Tabulated band gap and mean nearest-neighbour distance for crystals of space group I4/mcm

Collected below are the band gap and mean nearest-neighbour distance of 9 crystals of space group I4/mcm, obtained from WC calculations carried out with SIESTA 5.4.2. The mean atomic mass is not a calculated result. It follows directly from the chemical formula.

```
crystal  band gap (eV)  mean atomic mass (u)  mean nearest-neighbour distance (Å)
PdSi2             0.00                 54.20                                 2.46
CoGe2             0.00                 68.06                                 2.50
GaInSe2           0.00                 85.62                                 2.64
KInS2             2.12                 54.51                                 2.72
RbInS2            2.13                 66.10                                 2.74
InP               0.00                 72.90                                 2.74
CsInS2            2.10                 77.96                                 2.76
InSe              0.00                 96.90                                 2.83
PdPb2             0.00                173.61                                 2.97
```

The table shows a general tendency for the mean nearest-neighbour distance to rise with the mean atomic mass, even if individual crystals depart from it. Counter to this trend, the mean atomic mass of GaInSe2 (85.62 u) is higher than that of RbInS2 (66.10 u), and yet the mean nearest-neighbour distance of GaInSe2 (2.64 Å) is smaller than that of RbInS2 (2.74 Å). In the series KInS2 2.72 Å, RbInS2 2.74 Å, CsInS2 2.76 Å, one element is replaced at each step by the next member down its group, and the mean nearest-neighbour distance rises each time. Of the crystals listed, PdPb2 has the largest mean nearest-neighbour distance, at 2.97 Å, and PdSi2 the smallest, at 2.46 Å.